# The maximum atomic spin moments of crystals of three elements

With LDA in GPAW 26.7.0, the maximum atomic spin moments were calculated for 8 crystals of three elements, and the table collects the results. The geometries come from an earlier relaxation with PBE. The mean atomic mass comes from the formula, not from the calculations.

| crystal | max. spin moment of an atom (μB) | mean atomic mass (u) |
|---|---|---|
| Fe2CoPt (P2/m) | 2.683 | 91.43 |
| MnCoP (P-62m) | 2.490 | 48.28 |
| Co3Ni4Cu3 (P4mm) | 1.665 | 60.22 |
| Co10NiCu (P3m1) | 1.649 | 59.30 |
| MoSO (half-Heusler) | 1.615 | 48.00 |
| Mn6InSn (P-6m2) | 1.411 | 70.39 |
| V2PBr (Amm2) | 1.330 | 53.19 |
| TiTaCo6 (P4/mmm) | 0.000 | 72.80 |

The maximum atomic spin moment ranges from 0.000 μB for TiTaCo6 to 2.683 μB for Fe2CoPt. In this table, the maximum atomic spin moment and the mean atomic mass show no clear connection.